# Survey of elastic constant C33, bulk modulus and volume per atom in crystals of space group P4/mmm

Each row gives the calculated elastic constant C33, bulk modulus and volume per atom for one of 10 crystals of space group P4/mmm. The calculations used PBEsol, run in VASP.

| crystal | C33 (GPa) | bulk modulus (GPa) | volume per atom (Å³) |
|---|---|---|---|
| MgHgS2 | 121.5 | 81 | 19.20 |
| Ta2Cu | 254.6 | 177 | 17.46 |
| BaTaPO2 | 270.7 | 142 | 16.89 |
| Ti3Cu2W | 172.2 | 155 | 14.59 |
| Al3NiAg2 | 134.6 | 125 | 14.46 |
| VPt | 457.4 | 271 | 13.77 |
| NiRuGe2 | 263.4 | 193 | 13.05 |
| TaNbCo6 | 406.9 | 268 | 11.52 |
| Sr2MnFeO6 | 293.2 | 168 | 10.93 |
| TaWC2 | 812.0 | 367 | 10.61 |

A larger volume per atom generally goes with a lower elastic constant C33. An exception is Ta2Cu. With a larger volume per atom than Al3NiAg2 (17.46 Å³ and 14.46 Å³), it has the higher elastic constant C33 (254.6 GPa and 134.6 GPa). Another case concerns VPt and Sr2MnFeO6. The volume per atom is larger for VPt (13.77 Å³ versus 10.93 Å³), and yet the elastic constant C33 of VPt (457.4 GPa) is higher than that of Sr2MnFeO6 (293.2 GPa). The volume per atom ranges from 10.61 Å³ for TaWC2 to 19.20 Å³ for MgHgS2.